Listed here are 6 crystals that contain aluminium with their effective hole mass, minimum direct gap and volume per atom, all calculated with PBEsol using VASP 6.6.1.

```
crystal    structure  hole mass (mₑ)  minimum direct gap (eV)  volume per atom (Å³)
YAlO3           R-3c            0.93                      5.1                  10.0
LaYAl2O6      P2_1/c            1.52                      3.3                  13.1
YAl4Ga3N8         Pm            2.51                      2.6                  11.6
AlInS3            Cm            1.00                      1.8                  20.7
AlGaInN3          Cc            0.46                      1.7                  12.3
Al4BSb5         Imm2            0.14                      0.4                  26.8
```

The volume per atom ranges from 10.0 Å³ for YAlO3 to 26.8 Å³ for Al4BSb5. There is a general tendency for a larger minimum direct gap to be accompanied by a smaller volume per atom. Compare LaYAl2O6 with YAl4Ga3N8: the minimum direct gap is 3.3 eV for LaYAl2O6 and 2.6 eV for YAl4Ga3N8, so larger for LaYAl2O6, whereas the volume per atom of LaYAl2O6, 13.1 Å³, is larger than that of YAl4Ga3N8, 11.6 Å³.